Calculated minimum optical phonon frequency, effective electron mass, maximum zone-centre phonon frequency without LO shift and density for crystals that contain iodine

The table lists minimum optical phonon frequency, effective electron mass, maximum zone-centre phonon frequency without LO shift and density for 6 crystals that contain iodine. All values are calculated with r2SCAN+D4 in the unnamed code.

\begin{tabular}{lrrrr}
\hline
crystal & min. optical phonon at Γ (cm⁻¹) & electron mass (mₑ) & max. phonon at Γ, no LO shift (cm⁻¹) & density (g/cm³) \\
\hline
K3SI (R3) & 34 & 0.39 & 228.97 & 2.2 \\
Li3SI (R3) & 44 & 0.35 & 483.33 & 2.8 \\
AcI3 (P6\_3/m) & 52 & 0.66 & 113.95 & 6.0 \\
Bi2SI2O (P-4m2) & -101 & 0.22 & 343.09 & 7.2 \\
AgBiPI (R3m) & 45 & 0.27 & 259.80 & 7.3 \\
AgBiAsI (R3m) & 41 & 0.25 & 183.32 & 7.6 \\
\hline
\end{tabular}

Where density is higher, effective electron mass is mostly smaller. Against the trend, AcI3 has a higher density than K3SI, 6.0 g/cm³ against 2.2 g/cm³, while its effective electron mass of 0.66 mₑ is larger than the 0.39 mₑ of K3SI.

AcI3 has the largest effective electron mass (0.66 mₑ), and Bi2SI2O has the smallest effective electron mass (0.22 mₑ). Averaged over the 3 crystals that contain bismuth, effective electron mass is 0.25 mₑ. The remaining crystals average 0.47 mₑ.

Negative values below are imaginary phonon frequencies and indicate that this form of the structure is not stable. These calculations do not show whether all of these crystals can be made. Some exist only on paper.